**Calculated volume per atom, minimum direct gap and formation energy of crystals that contain nitrogen**

Each row of the table is one of 8 crystals that contain nitrogen. The volume per atom, minimum direct gap and formation energy are given for each. The calculations used r2SCAN+D3(BJ) and were run in GPAW.

| crystal | structure | volume per atom (Å³) | minimum direct gap (eV) | formation energy (eV/atom) |
|---|---|---|---|---|
| CaMg2PN | P4/mmm | 16.32 | 0.75 | −1.01 |
| B4PN3 | R-3m | 11.05 | 3.21 | −0.80 |
| GaN | rock salt | 9.36 | 3.35 | −0.28 |
| CaMg2SbN | P4/mmm | 18.30 | 0.49 | −0.95 |
| CaMg2AsN | P4/mmm | 16.83 | 0.51 | −1.04 |
| MgGeN2 | P3m1 | 11.83 | 0.65 | −0.55 |
| AlBN2 | Pmm2 | 11.60 | 2.96 | −0.94 |
| InBN2 | Pmm2 | 13.35 | 0.20 | −0.02 |

The minimum direct gap and the volume per atom tend to move in opposite directions in this table. A crystal with a larger minimum direct gap will most often have a smaller volume per atom. A few may break the pattern. Here is a case that breaks the rule. CaMg2AsN has a minimum direct gap of 0.51 eV, InBN2 one of 0.20 eV. So the minimum direct gap is larger for CaMg2AsN. Its volume per atom is 16.83 Å³, though, and that is larger than 13.35 Å³ for InBN2. For CaMg2SbN the volume per atom is 18.30 Å³. No crystal in the table goes above that. For GaN it is 9.36 Å³, and none goes below.